We tabulate the density of states near the Fermi level and change in volume per atom for 11 point defects in crystals that contain scandium. Every entry was calculated. The method is PBE, and the program is the unnamed code.

| crystal | crystal structure | defect | DOS within 0.4 eV of the Fermi level (states/eV per atom) | change in volume (%) |
|---|---|---|---|---|
| ScGaInSb3 | I4mm | Hg-doped, cell of 30 atoms | 0.48 | −0.440 |
| ScBAs2 | Cm | Sn-doped, cell of 36 atoms | 0.27 | 2.039 |
| ScAg2 | I4/mmm | 20% Hf | 0.42 | −0.257 |
| Sc5Ta5Ge6 | Pm | 8.33% Bi | 0.62 | 2.357 |
| ScGa2InSe6 | P-3m1 | Cl-doped, cell of 30 atoms | 0.37 | 0.487 |
| ScZnSi | P-6m2 | 25% Ti | 0.43 | −3.093 |
| ScTi3N4 | R-3m | 16.7% Nb | 0.37 | 1.539 |
| NaSc2AgTe4 | P4/mmm | I-doped, cell of 32 atoms | 0.31 | 0.959 |
| Sc3InN | Pm-3m | 12.5% Pb | 0.49 | 0.125 |
| ScHf3Al12 | P4mm | In-doped, cell of 32 atoms | 0.29 | 1.276 |
| ScTaNb2Re2 | Imm2 | 25% Zr | 0.60 | 1.730 |

Of all crystals here, Sc5Ta5Ge6 with 8.33% Bi has the largest change in volume per atom. Its value is 2.357 %. The smallest change in volume per atom is that of ScZnSi with 25% Ti, at −3.093 %. Knowing the density of states near the Fermi level does not help to predict the change in volume per atom for these crystals.